Calculated values of the formation energy, mean nearest-neighbour distance and density for 7 crystals that contain hafnium are summarized below. The calculations used PBE as implemented in VASP.

```
crystal     structure  formation energy (eV/atom)  mean nearest-neighbour distance (Å)  density (g/cm³)
HfPb3F10         Pmmm                       -2.80                               2.3488             8.10
Hf3Ti5N8       P4/mmm                       -1.72                               2.1572             8.77
Hf3GeO8          Pmmm                       -3.00                               2.0311             8.45
Sr2HfPbO6        C2/m                       -2.56                               2.1796             7.49
Hf2TaNbC4      I4/mmm                       -0.84                               2.2580            11.91
HfTaSiGe         Pmmm                       -0.30                               2.6660            11.03
HfTi2V2Si3         Pm                       -0.38                               2.5402             6.38
```

The values of the mean nearest-neighbour distance span a range between Hf3GeO8, at 2.0311 Å, and HfTaSiGe, at 2.6660 Å. A larger mean nearest-neighbour distance is mostly accompanied by a higher formation energy in this set, though not in every case. Compared with Hf3Ti5N8, HfPb3F10 has a larger mean nearest-neighbour distance (2.3488 Å versus 2.1572 Å) but a formation energy that is lower (-2.80 eV/atom versus -1.72 eV/atom), contrary to the general tendency.